**Maximum gap near the Fermi level and defect formation energy for a set of point defects in crystals that contain silicon**

We report here the maximum gap near the Fermi level and defect formation energy of 14 point defects in crystals that contain silicon, each calculated with PBE in GPAW 26.7.0.

| crystal | crystal structure | defect | max. gap near the Fermi level (eV) | defect formation energy (eV) |
|---|---|---|---|---|
| Si5Sn3 | P-43m | Li interstitial, cell of 33 atoms | 0.33 | 0.12 |
| Si3Sn2C5 | Cm | Sn vacancy (site 1 of 2), cell of 29 atoms | 0.59 | 5.01 |
| SiGeSn2O8 | Cmm2 | O vacancy (site 2 of 4), cell of 23 atoms | 1.98 | 3.73 |
| Si5Ge2C | I-4 | Li interstitial, cell of 33 atoms | 0.26 | 0.45 |
| Si2P2O | Cmc2_1 | P vacancy, cell of 29 atoms | 0.81 | 2.83 |
| GeSiC2 | R3m | C vacancy (next to 3 Ge and 1 Si), cell of 27 atoms | 1.60 | 3.20 |
| Si3GeO8 | P2/m | O vacancy (site 4 of 4), cell of 47 atoms | 2.59 | 6.15 |
| Zr2SiGeO8 | Cmm2 | O vacancy (site 3 of 4), cell of 23 atoms | 2.52 | 4.31 |
| SiO2 | P6_322 | Si vacancy, cell of 35 atoms | 4.42 | 7.73 |
| SiC | I-4m2 | C vacancy, −1.2% biaxial strain in the (001) plane, cell of 31 atoms | 0.51 | 3.45 |
| Si5GeC4 | I-4 | Ge-on-Si antisite (4-fold site), cell of 40 atoms | 0.91 | 1.04 |
| Si7Sn | P-4m2 | Sn-on-Si antisite (site 1 of 4), cell of 32 atoms | 0.24 | -0.14 |
| MgSiP2 | I-42d | P vacancy, cell of 31 atoms | 0.44 | 2.95 |
| SiGe | Pmc2_1 | Ge-on-Si antisite (next to 3 Ge and 1 Si), cell of 24 atoms | 0.56 | 0.04 |

Of all entries, the Si vacancy in SiO2 has the highest defect formation energy (7.73 eV) and the Sn-on-Si antisite in Si7Sn the lowest (-0.14 eV). There is a clear tendency for the maximum gap near the Fermi level to be larger in crystals whose defect formation energy is higher. Exceptions do occur. The C vacancy in SiC has a higher defect formation energy than the Ge-on-Si antisite in Si5GeC4 (3.45 eV against 1.04 eV), yet its maximum gap near the Fermi level is smaller (0.51 eV against 0.91 eV). Averaged over the 5 crystals that contain oxygen, the defect formation energy is 4.95 eV. The remaining ones average 1.79 eV.